Computed outward shift of the neighbours and maximum shift of a host atom of point defects in crystals that contain copper

This table covers 15 point defects in crystals that contain copper. Its columns show the outward shift of the neighbours and maximum shift of a host atom. Each value is the result of a calculation with SevenNet-l3i5, done in SevenNet 0.13.0.

```
crystal,crystal structure,defect,mean outward shift of neighbours (Å),max. shift of a host atom (Å)
Ni2Cu7,P-31m,"Ni-on-Cu antisite (next to 6 Cu and 6 Ni), cell of 27 atoms",-0.01,0.014
Al2Cu,I4/mcm,"Cu vacancy, cell of 23 atoms",-0.06,0.059
Cu6RhIr,P-6m2,"Rh-on-Cu antisite (site 1 of 2), cell of 24 atoms",0.02,0.088
Al5CuW2,P4/mmm,"Al-on-Cu antisite, cell of 32 atoms",0.02,0.059
CaCuF4,I4/mcm,"Ca-on-Cu antisite, cell of 24 atoms",0.21,0.210
Cu6Hg3As4S12,R3,"As-on-S antisite (site 4 of 4), cell of 25 atoms",0.05,0.196
Zr2CuSb3,P-4m2,"Sb vacancy (8-fold site), cell of 23 atoms",-0.01,0.381
GaInCu2O4,Pmma,"Cu vacancy (site 2 of 2), cell of 31 atoms",0.08,0.106
CaCuO2,P4/mmm,"Ca vacancy, cell of 31 atoms",0.14,0.149
La2CuIr4Si3,P-4m2,"Si vacancy (5-fold site), cell of 29 atoms",0.10,0.611
TiAlCu,P3m1,"Cu-on-Ti antisite, cell of 27 atoms",-0.02,0.043
Mn6FeCu,Pm-3,"Fe-on-Cu antisite, cell of 32 atoms",0.01,0.014
MgCu2,cubic Laves,"Mg-on-Cu antisite, cell of 24 atoms",0.03,0.072
CuAu,WC type,"Au-on-Cu antisite, cell of 36 atoms",0.05,0.148
Cu,P6_3/mmc,"Cu vacancy (site 1 of 2), cell of 35 atoms",-0.03,0.026
```

The outward shift of the neighbours ranges from -0.06 Å for the Cu vacancy in Al2Cu up to 0.21 Å for the Ca-on-Cu antisite in CaCuF4. The maximum shift of a host atom and the outward shift of the neighbours tend to rise together. Where the maximum shift of a host atom is larger, the outward shift of the neighbours is usually larger too. The Sb vacancy in Zr2CuSb3 and the Cu vacancy in GaInCu2O4 go against the trend. The maximum shift of a host atom is 0.381 Å for the Sb vacancy in Zr2CuSb3 and 0.106 Å for the Cu vacancy in GaInCu2O4. But the outward shift of the neighbours is -0.01 Å for the Sb vacancy in Zr2CuSb3 and 0.08 Å for the Cu vacancy in GaInCu2O4, so it is smaller for the Sb vacancy in Zr2CuSb3. Split the table in two. The 3 crystals that contain aluminium average -0.02 Å in outward shift of the neighbours, the rest 0.05 Å.